Calculated density, lattice parameter c and volume per atom of crystals of space group I4_1/a

8 crystals of space group I4_1/a are listed below with their density, lattice parameter c and volume per atom. All values were calculated with SevenNet-0+D3(BJ) in SevenNet.

```
crystal  density (g/cm³)  c (Å)  volume per atom (Å³)
HfSiO4               7.7  10.41                  9.69
ZrHfSe4              7.0  13.13                 23.03
AgReO4               6.9  11.82                 14.40
GeSnO4               6.6  10.75                 10.64
ZrHfS4               5.5  12.60                 20.08
ZrSiO4               5.1  10.55                  9.96
CaWS4                4.2  14.36                 23.28
ScVO4                4.2  10.64                 10.60
```

The ranking by the lattice parameter c matches the ranking by the volume per atom for every crystal. CaWS4 has the largest lattice parameter c in the table (14.36 Å), and HfSiO4 has the smallest lattice parameter c (10.41 Å). The 5 crystals that contain oxygen have a mean lattice parameter c of 10.83 Å, the others one of 13.36 Å.